# Computed electron affinity and minimum direct gap of films with (110) faces

We calculated the electron affinity and minimum direct gap of 12 films with (110) faces with SCAN in VASP 6.6.1. The table gives the values. The crystal structures had been relaxed beforehand with r2SCAN.

| crystal | crystal structure | film | electron affinity (eV) | minimum direct gap (eV) |
|---|---|---|---|---|
| HgSe(110) | zinc blende | 13.0 Å | 5.06 | 0.400 |
| ZrCoBi(110) | half-Heusler | 4.4 Å | 3.71 | 0.506 |
| ZnO(110) | rock salt | 15.1 Å | 4.82 | 0.545 |
| InAgSe2(110) | I-42d | 6.4 Å | 4.21 | 1.684 |
| CdS(110) | zinc blende | 10.3 Å | 4.31 | 1.927 |
| Si3Ge(110) | Pmma | 6.9 Å, H-capped | 3.50 | 2.181 |
| SiC(110) | zinc blende | 9.2 Å, H-capped | 2.87 | 2.398 |
| BaSe(110) | rock salt | 9.3 Å | 1.78 | 2.474 |
| AgGaS2(110) | I-42d | 4.1 Å | 3.69 | 3.047 |
| SrS(110) | rock salt | 4.2 Å | 1.64 | 3.159 |
| SiO2(110) | C222_1 | 8.8 Å | 4.04 | 3.296 |
| PaYO4(110) | I4_1/amd | 7.5 Å | 1.84 | 3.430 |

The electron affinity and the minimum direct gap mostly ran in opposite directions: crystals with a larger electron affinity generally showed a smaller minimum direct gap. Comparing SiO2(110) with SiC(110) went against the tendency: the electron affinity of SiO2(110) was larger (4.04 eV against 2.87 eV), yet its minimum direct gap was larger (3.296 eV against 2.398 eV). Of the crystals in the table, HgSe(110) had the largest electron affinity, at 5.06 eV, and SrS(110) the smallest electron affinity, at 1.64 eV.